Crystals of four elements, with calculated minimum direct gaps

VASP was used to calculate the minimum direct gaps of 11 crystals of four elements with G0W0@PBEsol, and the results were entered in the table. The geometries used here came from an earlier relaxation with r2SCAN. Mean atomic masses were taken from the composition given by each formula and were not part of the calculated results.

| crystal | mean atomic mass (u) | minimum direct gap (eV) |
|---|---|---|
| Be2AlCuS4 (I-42m) | 29.60 | 3.42 |
| SrZrAl2O6 (P4/mmm) | 32.88 | 3.95 |
| NaAuH2S2 (Pm) | 47.68 | 2.14 |
| BaTiSO2 (P4/mmm) | 49.85 | 1.85 |
| AgSiBO4 (I-4) | 30.11 | 5.54 |
| Al4Bi2SbAs (P-42m) | 90.32 | 0.85 |
| SrZrAl2O6 (R32) | 32.88 | 5.27 |
| K2TaNbO6 (P4/mmm) | 44.80 | 3.15 |
| Ti2AlCuO6 (R3) | 28.23 | 1.96 |
| CaMgC2O6 (R-3) | 18.44 | 8.99 |
| BaSrTi2O6 (Cm) | 41.67 | 3.89 |

The minimum direct gap ranged from 0.85 eV for Al4Bi2SbAs to 8.99 eV for CaMgC2O6. Crystals with a higher mean atomic mass tended to have a smaller minimum direct gap. An exception was BaSrTi2O6: its mean atomic mass of 41.67 u was higher than the 28.23 u of Ti2AlCuO6, yet its minimum direct gap, 3.89 eV, was larger than that of Ti2AlCuO6, 1.96 eV. The tendency did not hold for SrZrAl2O6 (R32) and Be2AlCuS4 either. Of the two, SrZrAl2O6 (R32) had the higher mean atomic mass (32.88 u, against 29.60 u for Be2AlCuS4), and yet the minimum direct gap of SrZrAl2O6 (R32), 5.27 eV, was larger than the 3.42 eV of Be2AlCuS4.